Unnamed-code calculations at the r2SCAN+D3(BJ)-ATM level gave the effective electron mass and volume per atom of 6 crystals that contain molybdenum shown in the table. The column of mean atomic mass is derived from the formula of each crystal rather than calculated.

| crystal | structure | electron mass (mₑ) | mean atomic mass (u) | volume per atom (Å³) |
|---|---|---|---|---|
| WMoSe2S2 | P-6m2 | 0.4 | 83.64 | 19.437 |
| WMoSeS3 | P3m1 | 0.6 | 75.82 | 18.791 |
| MoTeSe | R3m | 0.6 | 100.84 | 23.090 |
| WMoO4 | P-6m2 | 0.6 | 57.30 | 11.466 |
| NbReMoS6 | Cm | 0.8 | 63.05 | 18.372 |
| CdMoTeO6 | P-42_1m | 1.7 | 47.99 | 13.956 |

The effective electron mass ranges from 0.4 mₑ for WMoSe2S2 to 1.7 mₑ for CdMoTeO6. Crystals with a higher mean atomic mass mostly have a smaller effective electron mass. The trend is broken by MoTeSe and WMoSe2S2. With 100.84 u, MoTeSe has a higher mean atomic mass than WMoSe2S2 with 83.64 u, but the effective electron mass of MoTeSe (0.6 mₑ) is larger than that of WMoSe2S2 (0.4 mₑ). The mean effective electron mass is 0.5 mₑ for the 3 crystals that contain selenium and 1.0 mₑ for all other crystals in the table.